Calculated density, band gap, formation energy and mean nearest-neighbour distance of crystals that contain lead

For 9 crystals that contain lead, the table gives density, band gap, formation energy and mean nearest-neighbour distance as calculated with r2SCAN in VASP 6.6.1.

| crystal | density (g/cm³) | band gap (eV) | formation energy (eV/atom) | mean nearest-neighbour distance (Å) |
|---|---|---|---|---|
| CsPbF3 (R3c) | 5.99 | 3.983 | −2.7302 | 2.4905 |
| CdPb3Te4 (C2/m) | 7.79 | 0.590 | −0.4745 | 3.1452 |
| HfTi2Pb3S9 (Cmmm) | 5.68 | 0.290 | −1.0377 | 2.4877 |
| YNbPb2O6 (P4/mmm) | 7.81 | 1.497 | −2.3830 | 2.1908 |
| SiPb3 (R3m) | 7.51 | 0.000 | 0.3553 | 2.7790 |
| MgPbSe2 (R-3m) | 6.49 | 1.071 | −1.0249 | 2.8566 |
| CaCdPb (P-62m) | 7.16 | 0.000 | −0.5104 | 3.1002 |
| MgPbSe2 (I4/mcm) | 6.55 | 0.345 | −0.9194 | 2.7702 |
| GePbC (P-3m1) | 7.92 | 0.000 | 0.8125 | 2.0910 |

The formation energy ranges from −2.7302 eV/atom for CsPbF3 to 0.8125 eV/atom for GePbC. Formation energy and band gap tend to move in opposite directions, a higher formation energy mostly paired with a smaller band gap. Compare CdPb3Te4 with HfTi2Pb3S9: formation energy −0.4745 eV/atom against −1.0377 eV/atom, band gap 0.590 eV against 0.290 eV. The formation energy of CdPb3Te4 is higher, and still its band gap is larger.